VASP calculations with r2SCAN gave the formation energy, density of states near the Fermi level, volume per atom and net spin moment per atom of the 12 crystals that contain iron set out in the table.

| crystal | structure | formation energy (eV/atom) | DOS within 0.2 eV of the Fermi level (states/eV per atom) | volume per atom (Å³) | net moment per atom (μB) |
|---|---|---|---|---|---|
| Fe7Ru | Im-3m | 0.0192 | 0.81 | 12.2 | 2.507 |
| Fe3Co2Pd | P-3m1 | -0.0868 | 0.98 | 12.3 | 2.202 |
| Fe2Ni | I4/mmm | -0.0501 | 0.69 | 11.4 | 2.078 |
| GaFe6Si | R-3m | -0.1332 | 0.78 | 11.6 | 1.785 |
| Fe3C | R-3c | 0.1332 | 0.50 | 10.2 | 1.738 |
| FeNi3 | P4/mmm | -0.0450 | 0.98 | 10.9 | 1.240 |
| MnFePt6 | P4/mmm | -0.4162 | 0.64 | 14.9 | 1.181 |
| FePd3 | Cu3Au type | -0.1574 | 0.60 | 14.4 | 1.115 |
| FePd3 | P4/mmm | -0.1442 | 0.66 | 14.4 | 1.018 |
| BaZrFe2O6 | P4/mmm | -2.2323 | 0.45 | 11.4 | 0.791 |
| TiGa5Fe2 | I4/mmm | -0.2240 | 0.39 | 14.1 | 0.597 |
| Sr2NbFeO6 | P4/mmm | -2.8690 | 0.14 | 12.7 | 0.475 |

For net spin moment per atom, the extremes are Fe7Ru at 2.507 μB and Sr2NbFeO6 at 0.475 μB, the former being the largest and the latter the smallest in the set. Where the net spin moment per atom is larger, the density of states near the Fermi level is mostly higher as well, though not in every case. Compare Fe2Ni and FeNi3. Although Fe2Ni has the larger net spin moment per atom (2.078 μB, with 1.240 μB for FeNi3), its density of states near the Fermi level is lower, at 0.69 states/eV per atom against 0.98 states/eV per atom.